For 12 crystals that contain lead, we calculated the density, formation energy, minimum optical phonon frequency and volume per atom using SevenNet-0 as implemented in SevenNet 0.13.0, and the results are collected here.

```
crystal     structure  density (g/cm³)  formation energy (eV/atom)  min. optical phonon at Γ (cm⁻¹)  volume per atom (Å³)
Si5Sn2Pb        P-42m            4.578                       0.289                            55.47                  26.5
NiHgPb4          I422           11.543                       0.123                           -41.11                  26.1
MgFePbH6        F-43m            6.071                      -0.055                          -564.91                   8.9
ZnAg2PbS4       I-42m            5.258                      -0.261                            39.86                  24.3
SnPbTeO2         I4mm            8.034                      -0.943                           -44.51                  20.1
BaGe2PbO6      P4/mmm            7.937                      -1.729                           -49.32                  12.3
HfSnPb2O6      P4/mmm            9.456                      -1.998                          -109.33                  14.2
Ca2TiPbO6       Fm-3m            5.351                      -2.293                          -227.20                  13.4
HfTi2Pb3O9       Cmmm            8.714                      -2.406                          -187.01                  13.2
Hf2SnPbO6        Amm2            8.904                      -2.602                           -47.36                  14.5
La2TiPbO6         R-3            6.786                      -2.846                            69.02                  15.4
Mg3PbF8         Pm-3m            4.911                      -3.003                          -193.16                  12.2
```

The volume per atom and the minimum optical phonon frequency broadly rise together: where the volume per atom is larger, the minimum optical phonon frequency is mostly higher. NiHgPb4 and La2TiPbO6 go against this trend: NiHgPb4 has the larger volume per atom of the two (26.1 Å³ against 15.4 Å³), yet its minimum optical phonon frequency is lower (-41.11 cm⁻¹ against 69.02 cm⁻¹). Another counterexample comes from Ca2TiPbO6 and BaGe2PbO6. Although Ca2TiPbO6 shows the larger volume per atom of the two, at 13.4 Å³ against 12.3 Å³, its minimum optical phonon frequency is lower, with -227.20 cm⁻¹ for Ca2TiPbO6 and -49.32 cm⁻¹ for BaGe2PbO6. At the two ends of the minimum optical phonon frequency range sit La2TiPbO6, with 69.02 cm⁻¹, and MgFePbH6, with -564.91 cm⁻¹. Negative entries in the table of phonon frequencies stand for imaginary frequencies. Where they occur, the structure is not stable in the form considered. Not all of these crystals are known to be makeable, since calculations of this kind cannot show that, and some exist only on paper.